Effective electron mass, formation energy and mean nearest-neighbour distance of crystals that contain nitrogen

The table lists the effective electron mass, formation energy and mean nearest-neighbour distance of 7 crystals that contain nitrogen, calculated with r2SCAN+rVV10 in the unnamed plane-wave code.

| crystal | electron mass (mₑ) | formation energy (eV/atom) | mean nearest-neighbour distance (Å) |
|---|---|---|---|
| PbH22C16Br6N2F2 (P-1) | 2.45 | -0.3494 | 1.333 |
| InB3N4 (Imm2) | 1.02 | -0.1896 | 1.521 |
| BaSrCa2N2Cl2 (R3m) | 0.76 | -1.7699 | 2.635 |
| Sc3AlGaN5 (R3m) | 0.41 | -1.6610 | 2.158 |
| HfGe5N4O6 (Cm) | 0.29 | -1.2364 | 1.897 |
| YSc2N3 (P-3m1) | 0.22 | -2.1471 | 2.298 |
| AlGa2N3 (Fmm2) | 0.21 | -0.5796 | 1.818 |

The mean nearest-neighbour distance is largest for BaSrCa2N2Cl2 and smallest for PbH22C16Br6N2F2. There is a tendency for the mean nearest-neighbour distance to be smaller where the formation energy is higher. InB3N4 and PbH22C16Br6N2F2 run against this tendency. InB3N4 has the higher formation energy of the two (-0.1896 eV/atom against -0.3494 eV/atom), yet its mean nearest-neighbour distance is larger (1.521 Å against 1.333 Å).